For 10 films with (101) faces, the work function, surface energy and density of states near the Fermi level were computed at the PBE level in VASP and are listed here.

\begin{tabular}{lrrrrr}
\hline
crystal & crystal structure & film & work function (eV) & surface energy (J/m²) & DOS within 0.2 eV of the Fermi level (states/eV per atom) \\
\hline
PdPt(101) & P4/mmm & 4.6 Å & 5.4 & 1.45 & 2.2 \\
PtRh(101) & P4/mmm & 15.8 Å & 5.4 & 1.72 & 1.9 \\
Ni2Pd(101) & I4/mmm & 12.9 Å & 4.7 & 1.83 & 1.7 \\
NiRu(101) & P4/mmm & 4.2 Å & 5.1 & 1.92 & 1.5 \\
CoSn2(101) & I4/mcm & 4.2 Å & 4.4 & 0.77 & 1.1 \\
LaRu2P2(101) & I4/mmm & 3.8 Å & 4.4 & 1.50 & 1.1 \\
ZrH(101) & P4\_2/mmc & 8.2 Å & 3.9 & 1.52 & 0.9 \\
RhPb2(101) & I4/mcm & 11.2 Å & 4.0 & 0.53 & 0.7 \\
Co2NiSi6(101) & I4/mmm & 3.7 Å & 4.8 & 1.53 & 0.5 \\
Sr2Cu6P5(101) & I4/mmm & 12.2 Å & 4.0 & 0.79 & 0.3 \\
\hline
\end{tabular}

- As a tendency, a higher density of states near the Fermi level went with a larger work function in this table.
- The trend did not hold for CoSn2(101) and Co2NiSi6(101): CoSn2(101) had the higher density of states near the Fermi level (1.1 states/eV per atom, against 0.5 states/eV per atom for Co2NiSi6(101)), but its work function, 4.4 eV, was smaller than that of Co2NiSi6(101), 4.8 eV.
- The density of states near the Fermi level ranged from 0.3 states/eV per atom for Sr2Cu6P5(101) to 2.2 states/eV per atom for PdPt(101).